Using LDA as implemented in GPAW with local orbitals, the densities of states near the Fermi level of 6 crystals that contain antimony were calculated. The results are shown below. The crystal structures had been relaxed with PBE+D3(BJ) before these calculations. The mean atomic mass follows from the formula, so it is not a calculated result.

\begin{tabular}{lrr}
\hline
crystal & mean atomic mass (u) & DOS within 0.2 eV of the Fermi level (states/eV per atom) \\
\hline
CuSbS2 (Pmn2\_1) & 62 & 0.1 \\
VSbSe4 (P-6m2) & 81 & 0.5 \\
CuSbSe2 (Pmn2\_1) & 86 & 0.3 \\
CuSbTe2 (Pmn2\_1) & 110 & 0.5 \\
HfSbCl (P3m1) & 112 & 0.5 \\
WSbBr (P-6m2) & 129 & 0.8 \\
\hline
\end{tabular}

Of all entries, CuSbS2 has the lowest density of states near the Fermi level at 0.1 states/eV per atom, and WSbBr the highest at 0.8 states/eV per atom. Taken as a whole, the table shows a tendency for the mean atomic mass to be higher in crystals whose density of states near the Fermi level is higher. VSbSe4 goes against this trend. Its density of states near the Fermi level is higher than that of CuSbSe2, 0.5 states/eV per atom against 0.3 states/eV per atom. Yet its mean atomic mass is lower, 81 u against 86 u. Moving one element down its group gives the series CuSbS2 0.1 states/eV per atom, CuSbSe2 0.3 states/eV per atom, CuSbTe2 0.5 states/eV per atom, and along it the density of states near the Fermi level grows with each step. The 3 crystals that contain copper have a mean density of states near the Fermi level of 0.3 states/eV per atom, and the others one of 0.6 states/eV per atom.